## Formation energy, volume per atom, minimum direct gap and density of crystals of four elements

In this section we compare 13 crystals of four elements. With LAK in VASP, we calculate their formation energy, volume per atom, minimum direct gap and density, which the table lists.

| crystal | structure | formation energy (eV/atom) | volume per atom (Å³) | minimum direct gap (eV) | density (g/cm³) |
|---|---|---|---|---|---|
| SrHf2PbO6 | Pmm2 | -3.347 | 14.3 | 4.03 | 8.68 |
| TaSn2BiO6 | R-3 | -1.906 | 15.5 | 2.38 | 7.75 |
| BaCaHf2O6 | P4/mmm | -3.674 | 14.2 | 4.46 | 7.36 |
| Sr2ZrHfO6 | P4/mmm | -3.675 | 14.3 | 4.50 | 6.27 |
| Ba2WTeO8 | I-4 | -2.504 | 17.2 | 3.94 | 5.73 |
| Ba3Sc2O5F2 | I4/mmm | -3.715 | 16.3 | 4.43 | 5.25 |
| GaAgSeS | I2_12_12_1 | -0.673 | 24.4 | 1.52 | 4.91 |
| BaCdC2O6 | R-3m | -2.039 | 14.0 | 3.54 | 4.40 |
| Cs4SnPb3Br12 | Im-3m | -1.621 | 42.2 | 1.95 | 4.39 |
| CsRbPb2Br6 | P4/mmm | -1.623 | 42.7 | 2.40 | 4.33 |
| BaBIF4 | F-43m | -3.097 | 19.3 | 5.50 | 4.32 |
| Y3Al2BN6 | P3m1 | -1.041 | 13.9 | 2.30 | 4.14 |
| CuTeCN | P6_3mc | 0.236 | 24.5 | 1.54 | 3.67 |

The formation energy and the minimum direct gap mostly move in opposite directions: a higher formation energy usually comes with a smaller minimum direct gap. Compared with Ba3Sc2O5F2, BaBIF4 goes against the trend. It has a higher formation energy, -3.097 eV/atom instead of -3.715 eV/atom, and still its minimum direct gap of 5.50 eV is larger than the 4.43 eV of Ba3Sc2O5F2. The formation energy ranges from -3.715 eV/atom for Ba3Sc2O5F2 up to 0.236 eV/atom for CuTeCN. For the formation energy, we find a mean of -3.565 eV/atom among the 3 crystals that contain hafnium and a mean of -1.798 eV/atom among the others.